We calculate the volume per atom, elastic constant C12, elastic constant C11 and shear modulus of 8 crystals of space group P-43m with PET-MAD-S 1.6, using UPET, and collect the results below.

```
crystal   volume per atom (Å³)  C12 (GPa)  C11 (GPa)  shear modulus (GPa)
Li3NbS4                 28.047        4.3       26.2                  3.5
In4As3P                 27.719       47.1       78.7                 25.3
Zn3CdS4                 20.927       59.0       93.3                 28.0
InB3N4                   8.049      198.8      466.4                131.5
Ga4Sb3As                27.312       38.0       81.0                 31.7
In4AsN3                 18.325       88.2      140.3                 41.4
NaAg3I4                 37.351       21.4       24.6                  3.4
Ge3Sn4C                 25.121       49.4       94.8                 30.8
```

A larger volume per atom usually goes with a lower elastic constant C11 in this set. The trend fails for Ge3Sn4C against Zn3CdS4: Ge3Sn4C leads in volume per atom (25.121 Å³ against 20.927 Å³), but its elastic constant C11 is higher (94.8 GPa against 93.3 GPa).